# The formation energy and mean nearest-neighbour distance of crystals of space group P-3m1

The table below lists the formation energy and mean nearest-neighbour distance of 9 crystals of space group P-3m1, which we calculate with revPBE in SIESTA 5.4.2.

```
crystal      formation energy (eV/atom)  mean nearest-neighbour distance (Å)
In3CuAu2Sn6                        0.02                                 2.89
CuAu2Pd3Sn6                       -0.25                                 2.78
CuAu2Pt3Sn6                       -0.26                                 2.77
Ni3CuAu2Sn6                       -0.06                                 2.64
YIn2N3                            -0.42                                 2.41
MgSc2C2                           -0.17                                 2.38
CoNi7Si4                          -0.44                                 2.35
YSc2N3                            -1.88                                 2.32
ScAlCu2O4                         -2.05                                 1.93
```

The table shows a general tendency for the formation energy to increase along with the mean nearest-neighbour distance, although not in every case. An exception is CuAu2Pd3Sn6: its mean nearest-neighbour distance of 2.78 Å is larger than that of Ni3CuAu2Sn6 (2.64 Å), while its formation energy of -0.25 eV/atom is lower than that of Ni3CuAu2Sn6 (-0.06 eV/atom). With 2.35 Å and 2.32 Å, the mean nearest-neighbour distance of CoNi7Si4 and YSc2N3 is almost equal, while the formation energy is -0.44 eV/atom for CoNi7Si4 and -1.88 eV/atom for YSc2N3.